# Table of volume per atom, formation energy and density for crystals that contain tin

For 9 crystals that contain tin, volume per atom, formation energy and density were computed at the MACE-MPA-0 level with MACE, as listed below. Mean atomic mass comes from the formula, not from the calculations.

| crystal | structure | mean atomic mass (u) | volume per atom (Å³) | formation energy (eV/atom) | density (g/cm³) |
|---|---|---|---|---|---|
| Ti2SnN2O | I4mm | 43 | 12.5 | −1.2623 | 5.73 |
| Ge3Sn2Te5 | C2/m | 109 | 29.2 | −0.1783 | 6.22 |
| GeSnO4 | Immm | 43 | 11.2 | −1.7613 | 6.34 |
| GeSnPb2Se4 | P4/mmm | 115 | 27.9 | −0.4068 | 6.85 |
| PdSn4 | Ccce | 116 | 24.6 | −0.2431 | 7.84 |
| Hf3SnO8 | P2 | 65 | 12.4 | −3.2188 | 8.72 |
| ZrCo2Sn | Heusler | 82 | 15.4 | −0.3715 | 8.86 |
| CoAg2Sn | Pmm2 | 98 | 17.0 | 0.1841 | 9.59 |
| Cu2AuSn | P4/mmm | 111 | 16.2 | 0.0040 | 11.37 |

The formation energy ranges from −3.2188 eV/atom for Hf3SnO8 to 0.1841 eV/atom for CoAg2Sn. Where the volume per atom is larger, the formation energy is usually higher too.

GeSnPb2Se4 and Cu2AuSn go against this: GeSnPb2Se4 has the larger volume per atom (27.9 Å³ against 16.2 Å³), yet its formation energy is lower, −0.4068 eV/atom against 0.0040 eV/atom. 3 entries contain oxygen. Their formation energy averages −2.0808 eV/atom, compared with −0.1686 eV/atom for the others.